## Table of point defects in crystals that contain iridium with their density of states near the Fermi level, distance to the site's neighbours and change in volume per atom

Here we compare 8 point defects in crystals that contain iridium by their density of states near the Fermi level, distance to the site's neighbours and change in volume per atom. All values come from calculations with r2SCAN+SOC in the unnamed plane-wave code.

| crystal | crystal structure | defect | DOS within 0.4 eV of the Fermi level (states/eV per atom) | mean distance to neighbours (Å) | change in volume (%) |
|---|---|---|---|---|---|
| BaGa6Ir | P4/mmm | La-doped, cell of 32 atoms | 0.4 | 3.41 | -1.599 |
| NbIr | P4/mmm | Mo-doped, cell of 32 atoms | 0.8 | 2.77 | -0.344 |
| VIr | P4/mmm | Pt-doped, cell of 32 atoms | 1.0 | 2.71 | 0.178 |
| Ir | fcc | Nb-doped, cell of 36 atoms | 0.9 | 2.73 | 0.540 |
| VIr3 | Cu3Au type | W-doped, cell of 32 atoms | 0.6 | 2.71 | 0.641 |
| Ir3S8 | R-3 | Cl-doped, cell of 33 atoms | 0.1 | 2.50 | 0.928 |
| IrO2 | rutile | 25% Se | 0.4 | 2.02 | 1.891 |
| NiPd2IrGe2 | P4/nmm | 25% In | 0.3 | 2.66 | 4.493 |

Of all entries, NiPd2IrGe2 with 25% In has the largest change in volume per atom, at 4.493 %, and La-doped BaGa6Ir the smallest change in volume per atom, at -1.599 %. When we move to crystals whose change in volume per atom is larger, the distance to the site's neighbours mostly becomes smaller. Nb-doped Ir runs against this tendency: its change in volume per atom is larger than that of Pt-doped VIr (0.540 % against 0.178 %), yet its distance to the site's neighbours is larger (2.73 Å against 2.71 Å).